Calculations with PBE in Quantum ESPRESSO gave the maximum shift of a host atom and outward shift of the neighbours of 10 zinc vacancies, which are collected in the table.

| crystal | crystal structure | defect | max. shift of a host atom (Å) | mean outward shift of neighbours (Å) |
|---|---|---|---|---|
| ZnTe | wurtzite | Zn vacancy, cell of 35 atoms | 0.21 | -0.150 |
| Zn | hcp | Zn vacancy, cell of 35 atoms | 0.16 | -0.091 |
| ZnCdSeS | Pmm2 | Zn vacancy, cell of 31 atoms | 0.17 | -0.048 |
| Zn2SeS | P-4m2 | Zn vacancy, +3% biaxial strain in the (001) plane, cell of 31 atoms | 0.10 | -0.011 |
| ZnSiN2 | P3m1 | Zn vacancy, cell of 35 atoms | 0.09 | 0.005 |
| Zn2CdS3 | P3m1 | Zn vacancy (site 2 of 4), cell of 35 atoms | 0.09 | 0.027 |
| ZnCdHgS3 | P3m1 | Zn vacancy (site 1 of 2), cell of 35 atoms | 0.26 | 0.137 |
| MgZnO2 | R-3m | Zn vacancy, cell of 27 atoms | 0.14 | 0.140 |
| MgZn5O6 | Cm | Zn vacancy (site 4 of 5), cell of 23 atoms | 0.20 | 0.174 |
| MgZn3O4 | Pm | Zn vacancy (site 3 of 3), cell of 31 atoms | 0.24 | 0.220 |

The values of the outward shift of the neighbours and of the maximum shift of a host atom appear unrelated in this table.